Using PBEsol0 in VASP, we calculated the minimum direct gaps of 11 crystals of three elements, and the results are collected in the table below. Each structure had first been relaxed with PBEsol, a separate method from that used for the calculations themselves. The figure for mean atomic mass is no product of the calculations: the formula fixes it.

| crystal | mean atomic mass (u) | minimum direct gap (eV) |
|---|---|---|
| Al2GaN3 (P3m1) | 27.62 | 5.0 |
| ZrTiO4 (Cmmm) | 33.85 | 4.6 |
| Y3ScO6 (R3) | 40.77 | 6.9 |
| GaInO3 (R32) | 46.51 | 4.1 |
| Ce2ZrO6 (P-3m1) | 51.94 | 4.2 |
| Cu3AgO2 (Cmce) | 55.08 | 2.6 |
| ZrHfO4 (Cmmm) | 55.62 | 6.0 |
| AlBi3O6 (R3) | 74.99 | 4.1 |
| ZnCdSe2 (P-4m2) | 83.93 | 2.4 |
| Au8SO3 (P-42m) | 137.98 | 2.3 |
| ZnHg2Te3 (I-4m2) | 141.56 | 1.1 |

A larger minimum direct gap tends to go with a lower mean atomic mass in this table. The comparison of ZrHfO4 with GaInO3 goes against the trend. With 6.0 eV to 4.1 eV, ZrHfO4 has the larger minimum direct gap, but with 55.62 u to 46.51 u, its mean atomic mass is the higher of the two. The minimum direct gap spans the range from 1.1 eV for ZnHg2Te3 to 6.9 eV for Y3ScO6.